The table below gives the minimum optical phonon frequency, formation energy, density and maximum zone-centre phonon frequency without LO shift for 7 crystals of three elements. All values were obtained from PBE calculations carried out in Quantum ESPRESSO.

| crystal | min. optical phonon at Γ (cm⁻¹) | formation energy (eV/atom) | density (g/cm³) | max. phonon at Γ, no LO shift (cm⁻¹) |
|---|---|---|---|---|
| LaSbO3 (P2_1/m) | -100.2 | -2.3370 | 6.16 | 626.7 |
| HgCdTe2 (P3m1) | 23.2 | -0.2910 | 6.45 | 131.5 |
| Cs2HF (R-3m) | 36.9 | -1.4080 | 3.89 | 589.8 |
| Ga3SbP2 (P3m1) | 46.4 | -0.2644 | 4.59 | 341.9 |
| AuPdSn (I4/mmm) | 49.5 | -0.3030 | 11.97 | 158.7 |
| PdMoGe (P4/nmm) | 75.6 | -0.0999 | 9.44 | 214.9 |
| TiPtSi (half-Heusler) | 247.3 | -0.9460 | 8.79 | 281.8 |

- Of all entries, the maximum zone-centre phonon frequency without LO shift is highest for LaSbO3, at 626.7 cm⁻¹, and lowest for HgCdTe2, at 131.5 cm⁻¹.
- The maximum zone-centre phonon frequency without LO shift and the density are inversely correlated: where the maximum zone-centre phonon frequency without LO shift is higher, the density is usually lower.
- This trend is not without exceptions. PdMoGe has a higher maximum zone-centre phonon frequency without LO shift than HgCdTe2 (214.9 cm⁻¹ against 131.5 cm⁻¹), yet its density is higher (9.44 g/cm³ against 6.45 g/cm³).

As is customary, the table gives imaginary phonon frequencies with a negative sign, and each of them signals that the structure in this form is unstable.